Crystals of two elements: band gaps

This table collects calculated band gaps for 8 crystals of two elements, obtained with WC as implemented in ABINIT. Mean atomic masses were obtained from the formulas, not from the calculations.

```
crystal,band gap (eV),mean atomic mass (u)
SiC (zinc blende),1.3,20
InTe (rock salt),0.0,121
GaAs (wurtzite),0.4,72
WO3 (ReO3 type),0.6,58
TaC (rock salt),0.0,96
GaSb (zinc blende),0.0,96
KBr (rock salt),4.3,60
CdSe (wurtzite),0.5,96
```

There is a tendency for the band gap to be smaller where the mean atomic mass is higher. Compared with SiC, KBr has the higher mean atomic mass (60 u against 20 u), but its band gap, 4.3 eV, is larger than the 1.3 eV of SiC.